### Bulk modulus, density and mean nearest-neighbour distance of crystals that contain bismuth

Using VASP, the bulk modulus, density and mean nearest-neighbour distance of the 9 crystals that contain bismuth collected in this table were computed with rev-vdW-DF2. No calculation is involved in the mean atomic mass, which follows from the composition given by the formula.

```
crystal,mean atomic mass (u),bulk modulus (GPa),density (g/cm³),mean nearest-neighbour distance (Å)
BiP5 (Cm),60.6,35.12,4.75,2.32
BiSbS3 (R3m),85.4,36.15,5.63,2.75
BiSbSe3 (R3m),113.5,36.81,6.73,2.89
BiSbTe3 (R3m),142.7,34.52,7.03,3.09
Bi2Te2S (R-3m),141.0,31.73,7.40,3.03
Bi4Te4SO (P2/m),139.4,33.02,7.83,2.89
Ag2PbBiI (P3m1),151.8,31.62,8.11,2.95
Bi2Te2O (C2/m),137.8,34.86,8.29,2.83
Bi2O3 (Fd-3m),93.2,39.15,8.70,2.14
```

With 39.15 GPa, Bi2O3 shows the highest bulk modulus in the table, while the lowest bulk modulus, 31.62 GPa, belongs to Ag2PbBiI. Moving to entries with a higher mean atomic mass, one usually finds that the bulk modulus is lower. An exception is BiSbSe3: its mean atomic mass (113.5 u) is higher than that of BiP5 (60.6 u), yet its bulk modulus, 36.81 GPa, is higher than that of BiP5 (35.12 GPa). Along the series BiSbS3 36.15 GPa, BiSbSe3 36.81 GPa, BiSbTe3 34.52 GPa, where one element moves down its group, the bulk modulus does not change in one direction throughout.